Crystals of space group P6_3/mmc: Young's modulus, density, elastic constant C44 and volume per atom

6 crystals of space group P6_3/mmc are listed below with their Young's modulus, density, elastic constant C44 and volume per atom. All values were calculated with rev-vdW-DF2 in CP2K 2026.2.

```
crystal  Young's modulus (GPa)  density (g/cm³)  C44 (GPa)  volume per atom (Å³)
MoTe2                     67.6             7.33         17                 26.50
MoS2                      96.4             4.92         16                 18.01
WO2                      175.5            10.44         15                 11.44
InSe                      34.1             5.26          8                 30.61
InTe                      29.9             5.41          7                 37.23
InS                       40.7             4.52         10                 26.98
```

Of all entries, WO2 shows the highest Young's modulus (175.5 GPa) and InTe the lowest Young's modulus (29.9 GPa). The ranking by the volume per atom is the ranking by the Young's modulus reversed, for every crystal. The 3 crystals that contain indium have a mean Young's modulus of 34.9 GPa, the others one of 113.2 GPa. Down the group, in the series InS 40.7 GPa, InSe 34.1 GPa, InTe 29.9 GPa, the Young's modulus decreases step by step.